Table of change in volume per atom and density of states near the Fermi level, point defects in crystals that contain zirconium

For 12 point defects in crystals that contain zirconium, the change in volume per atom and density of states near the Fermi level were calculated in VASP with r2SCAN. The results are tabulated here.

```
crystal     crystal structure                      defect  change in volume (%)  DOS within 0.4 eV of the Fermi level (states/eV per atom)
ZrZn2             cubic Laves  Nb-doped, cell of 24 atoms                  -1.3                                                       0.92
Zr2CS                P6_3/mmc                      25% Hf                  -1.2                                                       0.22
Zr2CN                    R-3m  Nb-doped, cell of 28 atoms                  -1.0                                                       0.25
ZrWN2                     P-6                    11.1% Hf                  -0.2                                                       0.15
ZrAl3                  I4/mmm                    4.17% Ga                  -0.1                                                       0.24
ZrHfCN                    R3m                     14.3% O                   0.1                                                       0.23
Zr2Fe                  I4/mcm                    12.5% Mn                   0.1                                                       1.01
Zr3HfTi2N6               Amm2                     8.33% O                   0.2                                                       0.36
ZrHfTiN3                 P3m1  Nb-doped, cell of 24 atoms                   0.8                                                       0.33
Zr3CN2                  P-6m2  Cl-doped, cell of 36 atoms                   1.9                                                       0.25
ZrHf3C2N2              I4/mmm   S-doped, cell of 32 atoms                   2.9                                                       0.21
ZrTi3NbN5                I4mm                       10% S                  11.7                                                       0.41
```

Nb-doped ZrZn2 sits at the bottom in change in volume per atom with -1.3 %. ZrTi3NbN5 with 10% S sits at the top with 11.7 %. No clear relation between the density of states near the Fermi level and the change in volume per atom is seen in this table.